## Table of volume per atom and formation energy for crystals of space group Imma

For 7 crystals of space group Imma, the table gives volume per atom and formation energy as calculated with MACE-MPA-0 in MACE. The mean atomic mass is not a calculated result but follows from the formula.

<table>
<tr><th>crystal</th><th>volume per atom (Å³)</th><th>mean atomic mass (u)</th><th>formation energy (eV/atom)</th></tr>
<tr><td>Al2CdS2O2</td><td>14.5</td><td>37.5</td><td>-1.6081</td></tr>
<tr><td>LaAlO3</td><td>11.2</td><td>42.8</td><td>-3.4659</td></tr>
<tr><td>TiCrAgS4</td><td>19.6</td><td>48.0</td><td>-0.8289</td></tr>
<tr><td>Y2NbBiO7</td><td>14.3</td><td>53.8</td><td>-2.8714</td></tr>
<tr><td>CoNi</td><td>11.0</td><td>58.8</td><td>0.0118</td></tr>
<tr><td>La2ZrHfO7</td><td>14.5</td><td>60.0</td><td>-3.7094</td></tr>
<tr><td>In2CO</td><td>13.9</td><td>64.4</td><td>0.0145</td></tr>
</table>

The volume per atom is largest for TiCrAgS4 and smallest for CoNi, at 19.6 Å³ and 11.0 Å³. Across this table, volume per atom and formation energy are not clearly related.